# Table of outward shift of the neighbours and defect formation energy for point defects in crystals that contain gallium

For 6 point defects in crystals that contain gallium, we calculated the outward shift of the neighbours and defect formation energy with PBE+D3(BJ), using CP2K 2026.2, and gathered the results in the table.

```json
[
  {"crystal": "GaIn2SbAs2", "crystal structure": "P3m1", "defect": "In vacancy (next to 4 As), cell of 23 atoms", "mean outward shift of neighbours (Å)": -0.385, "defect formation energy (eV)": 2.650},
  {"crystal": "Al3Ga3As2P4", "crystal structure": "Pmm2", "defect": "As-on-Al antisite (site 1 of 3), cell of 24 atoms", "mean outward shift of neighbours (Å)": 0.129, "defect formation energy (eV)": 2.594},
  {"crystal": "Al2Ga2BP5", "crystal structure": "R3m", "defect": "P-on-Ga antisite (site 2 of 2), cell of 30 atoms", "mean outward shift of neighbours (Å)": 0.021, "defect formation energy (eV)": 2.534},
  {"crystal": "Ga5SbAs4", "crystal structure": "Cm", "defect": "Sb-on-As antisite (site 2 of 4), cell of 30 atoms", "mean outward shift of neighbours (Å)": 0.139, "defect formation energy (eV)": 0.508},
  {"crystal": "Ga2In2As3P", "crystal structure": "Fmm2", "defect": "As-on-P antisite, −1% biaxial strain in the (010) plane, cell of 32 atoms", "mean outward shift of neighbours (Å)": 0.067, "defect formation energy (eV)": 0.232},
  {"crystal": "GaInAsN", "crystal structure": "P3m1", "defect": "In-on-Ga antisite, cell of 36 atoms", "mean outward shift of neighbours (Å)": 0.212, "defect formation energy (eV)": -0.198}
]
```

Of all the crystals here, the In vacancy in GaIn2SbAs2 has the highest defect formation energy (2.650 eV) and the In-on-Ga antisite in GaInAsN the lowest (-0.198 eV). There is a clear tendency here for a higher defect formation energy to come with a smaller outward shift of the neighbours. Not every crystal fits. The As-on-Al antisite in Al3Ga3As2P4 has a defect formation energy of 2.594 eV and the P-on-Ga antisite in Al2Ga2BP5 one of 2.534 eV, so the defect formation energy of the As-on-Al antisite in Al3Ga3As2P4 is higher. Yet the outward shift of the neighbours of the As-on-Al antisite in Al3Ga3As2P4 is larger: 0.129 Å against 0.021 Å. For these defects, which are neutral, the energies are given for atoms exchanged with the pure elements.